Crystals of space group I-43m: calculated density and mean nearest-neighbour distance

Using MACE with MACE-MPA-0, the density and mean nearest-neighbour distance were calculated for 11 crystals of space group I-43m, and the table below presents them side by side. While the other values are calculated, the mean atomic mass simply follows from the chemical formula of each crystal.

```
crystal	mean atomic mass (u)	density (g/cm³)	mean nearest-neighbour distance (Å)
Eu3In4Pt4	154	10.018	2.806
TaTl3Se4	139	7.374	2.729
NbTl3Se4	128	6.849	2.729
VTl3Se4	122	6.855	2.632
In	115	6.870	3.179
Lu3Sb5O12	66	7.060	2.044
Eu3Sb5O12	63	6.281	2.053
La3Sb5O12	61	5.562	2.066
Na3SbS4	40	2.753	2.595
Na3SbO3	34	3.563	2.171
Li3SbS4	34	2.836	2.516
```

Eu3In4Pt4 stands out with a density of 10.018 g/cm³, the highest in the table, while the density of Na3SbS4, at 2.753 g/cm³, is the lowest. A general trend links the two properties, in that a higher mean atomic mass usually comes with a higher density. Compare NbTl3Se4 with Lu3Sb5O12: NbTl3Se4 has the higher mean atomic mass, 128 u against 66 u, while its density of 6.849 g/cm³ is lower than the 7.060 g/cm³ of Lu3Sb5O12. Comparing NbTl3Se4 with Lu3Sb5O12, we find that NbTl3Se4 is less dense even though its atoms are heavier on average. Its atoms simply take up more room, at 30.97 Å³ against 15.59 Å³, and since density is the mean atomic mass over the volume per atom, this difference in volume outweighs the difference in mass. Along VTl3Se4 6.855 g/cm³, NbTl3Se4 6.849 g/cm³, TaTl3Se4 7.374 g/cm³, where only one element changes down its group, the density changes direction along the way rather than moving steadily. If we separate out the 6 crystals that contain antimony, their mean density is 4.676 g/cm³, while the others average 7.593 g/cm³.